# A survey of effective electron mass and band gap in crystals of three elements

The table below lists the effective electron mass and band gap of 7 crystals of three elements, all calculated with SOGGA in VASP 6.6.1.

<table>
<tr><th>crystal</th><th>electron mass (mₑ)</th><th>band gap (eV)</th></tr>
<tr><td>Y3AlO6 (R3)</td><td>0.523</td><td>4.5</td></tr>
<tr><td>LaScO3 (P-6m2)</td><td>0.510</td><td>1.4</td></tr>
<tr><td>TeSeO6 (R-3)</td><td>0.427</td><td>1.1</td></tr>
<tr><td>MgBe3Se4 (P-43m)</td><td>0.404</td><td>2.5</td></tr>
<tr><td>MgCdO2 (P4/nmm)</td><td>0.213</td><td>0.7</td></tr>
<tr><td>NaGaSe2 (I-42d)</td><td>0.195</td><td>1.7</td></tr>
<tr><td>Mg3BeSe4 (P-43m)</td><td>0.187</td><td>2.6</td></tr>
</table>

Of the crystals in the table, Y3AlO6 has the largest effective electron mass, at 0.523 mₑ, and Mg3BeSe4 the smallest, at 0.187 mₑ. In this table, the effective electron mass and the band gap show no clear relation to each other. If we separate out the 4 crystals that contain oxygen, their mean effective electron mass comes to 0.418 mₑ, while the rest average 0.262 mₑ.